Using LDA as implemented in the unnamed code, we computed the formation energy and mean nearest-neighbour distance of 6 crystals that contain iridium, and the table shows them side by side.

<table>
<tr><th>crystal</th><th>formation energy (eV/atom)</th><th>mean nearest-neighbour distance (Å)</th></tr>
<tr><td>Sr3MgIrO6 (R-3c)</td><td>-2.6286</td><td>2.1238</td></tr>
<tr><td>Sr3CdIrO6 (R-3c)</td><td>-2.3259</td><td>2.1597</td></tr>
<tr><td>Al2Ir (P4/mmm)</td><td>-0.6599</td><td>2.5267</td></tr>
<tr><td>Al6CuIrMo (I4mm)</td><td>-0.1796</td><td>2.4951</td></tr>
<tr><td>Nb2PtIrW4 (Pm)</td><td>-0.1486</td><td>2.5522</td></tr>
<tr><td>PtIr (R-3m)</td><td>0.0867</td><td>2.7133</td></tr>
</table>

Sr3MgIrO6 has the lowest formation energy in the set, -2.6286 eV/atom, while that of PtIr is the highest, at 0.0867 eV/atom. A higher formation energy generally goes with a larger mean nearest-neighbour distance here, although individual crystals may not follow it. The rule does not hold for every pair. Al6CuIrMo has a higher formation energy than Al2Ir (-0.1796 eV/atom against -0.6599 eV/atom), yet a smaller mean nearest-neighbour distance (2.4951 Å against 2.5267 Å).